A table of 11 films with (110) faces that contain tin is given below, with the surface energy and mean nearest-neighbour distance of each. These quantities were computed with PBEsol, and VASP was used for the calculations.

| crystal | crystal structure | film | surface energy (J/m²) | mean nearest-neighbour distance (Å) |
|---|---|---|---|---|
| SnSiO4(110) | C222_1 | 5.1 Å | 0.38 | 1.7085 |
| SnS2(110) | I-42d | 12.2 Å | 0.59 | 2.3623 |
| ZnSnAs2(110) | I-42d | 10.3 Å | 0.65 | 2.4845 |
| CdSnP2(110) | I-42d | 6.3 Å | 0.70 | 2.4904 |
| CdSnAs2(110) | I-42d | 4.3 Å | 0.47 | 2.5602 |
| LiPd2Sn(110) | Heusler | 6.6 Å | 1.07 | 2.6151 |
| ZnSnSb2(110) | I-42d | 6.7 Å | 0.55 | 2.6743 |
| Ti3Sn2Sb2(110) | C2/m | 8.0 Å | 0.96 | 2.7421 |
| Ti2HgSn(110) | Pmmm | 7.3 Å | 1.25 | 2.8452 |
| SnSb(110) | P4/mmm | 8.7 Å | 0.55 | 2.9043 |
| AuSn(110) | CsCl type | 9.9 Å | 0.49 | 2.9382 |

From these values, no clear connection between surface energy and mean nearest-neighbour distance can be drawn. Of all crystals in the table, AuSn(110) has the largest mean nearest-neighbour distance, 2.9382 Å, while SnSiO4(110) has the smallest mean nearest-neighbour distance, 1.7085 Å.